### Crystals of space group Ama2 that contain gallium: density, lattice parameter b and mean nearest-neighbour distance

The following table gives density, lattice parameter b and mean nearest-neighbour distance for 9 crystals of space group Ama2 that contain gallium, as calculated by VASP 6.6.1 at the PBEsol level.

| crystal | density (g/cm³) | b (Å) | mean nearest-neighbour distance (Å) |
|---|---|---|---|
| NbCr2Ga | 8.3 | 6.70 | 2.42 |
| GaCd2AgO4 | 6.5 | 6.82 | 1.99 |
| GaCuHg2S4 | 6.4 | 7.98 | 2.35 |
| Al2Ga2SbAs2P | 4.4 | 8.11 | 2.45 |
| GaAgSe2 | 5.7 | 8.32 | 2.44 |
| GaInHgTe4 | 6.4 | 8.63 | 2.70 |
| GaAgTe2 | 6.0 | 8.83 | 2.64 |
| AlGaInBiSb4 | 5.6 | 9.03 | 2.74 |
| Ga2SnO4 | 5.2 | 9.49 | 1.88 |

A higher density mostly goes with a smaller lattice parameter b. GaAgTe2 departs from the tendency relative to Al2Ga2SbAs2P: density 6.0 g/cm³ against 4.4 g/cm³, lattice parameter b 8.83 Å against 8.11 Å. Its lattice parameter b is thus larger although its density is higher. Among the crystals listed, lattice parameter b is largest for Ga2SnO4 and smallest for NbCr2Ga, with 9.49 Å and 6.70 Å respectively.

Calculations like these do not establish that every listed crystal can be made. Some are known only on paper.